What follows is a table of net spin moment per atom and density of states near the Fermi level for 10 crystals of space group R-3m, computed with FLEUR at the PBEsol level. The mean atomic mass listed here follows from the formula and is therefore independent of the calculations.

| crystal | net moment per atom (μB) | DOS within 0.2 eV of the Fermi level (states/eV per atom) | mean atomic mass (u) |
|---|---|---|---|
| Co4Rh | 1.41 | 1.3 | 67.7 |
| Ru3Sn2 | 0.19 | 1.2 | 108.1 |
| FeCoPt2 | 1.30 | 0.9 | 126.2 |
| Mn2PI | 1.31 | 0.7 | 66.9 |
| MgCoO2 | 0.75 | 0.7 | 28.8 |
| TaNb2CrN4 | 0.27 | 0.5 | 59.3 |
| Mn4CdS5 | 1.69 | 0.5 | 49.2 |
| GdYSb2 | 1.74 | 0.2 | 122.4 |
| GdYAs2 | 1.74 | 0.1 | 99.0 |
| GdYP2 | 1.74 | 0.1 | 77.0 |

As a rule, though not without exceptions, the crystals whose net spin moment per atom is larger are those whose density of states near the Fermi level is lower. Set against TaNb2CrN4, Co4Rh breaks the pattern: with 1.41 μB its net spin moment per atom is larger than the 0.27 μB of TaNb2CrN4, but with 1.3 states/eV per atom its density of states near the Fermi level is higher than the 0.5 states/eV per atom of TaNb2CrN4. Taken together, the 3 crystals in the table that contain gadolinium reach a mean net spin moment per atom of 1.74 μB, while the others average 0.99 μB.